## Computed band gaps of crystals of space group R32

We run CP2K with PBE on 10 crystals of space group R32 and report their calculated band gaps in the table. Before these calculations, we relax the crystal structures with PBEsol. The mean atomic mass does not come from the calculations but follows from the formula.

<table>
<tr><th>crystal</th><th>band gap (eV)</th><th>mean atomic mass (u)</th></tr>
<tr><td>Zr3Ta2Al</td><td>0.000</td><td>110</td></tr>
<tr><td>SrSc2HfO6</td><td>3.034</td><td>45</td></tr>
<tr><td>NaLiBi2O6</td><td>0.597</td><td>54</td></tr>
<tr><td>CsLiNb2O6</td><td>1.478</td><td>42</td></tr>
<tr><td>LaAl2PbO6</td><td>0.000</td><td>50</td></tr>
<tr><td>SrSc2ZrO6</td><td>3.237</td><td>36</td></tr>
<tr><td>Al2SnPbO6</td><td>0.000</td><td>48</td></tr>
<tr><td>KLiNb2O6</td><td>1.913</td><td>33</td></tr>
<tr><td>NaLiNb2O6</td><td>2.303</td><td>31</td></tr>
<tr><td>RbLiNb2O6</td><td>1.730</td><td>37</td></tr>
</table>

In NaLiNb2O6 2.303 eV, KLiNb2O6 1.913 eV, RbLiNb2O6 1.730 eV, CsLiNb2O6 1.478 eV, each step down the group lowers the band gap. Crystals with a higher mean atomic mass mostly have a smaller band gap. SrSc2HfO6 and KLiNb2O6 run against this tendency: SrSc2HfO6 has the higher mean atomic mass of the two (45 u against 33 u), yet its band gap, 3.034 eV, is larger than that of KLiNb2O6, 1.913 eV. The 3 crystals that contain aluminium have a mean band gap of 0.000 eV, the others one of 2.042 eV. Band gaps calculated with PBE are usually smaller than measured ones.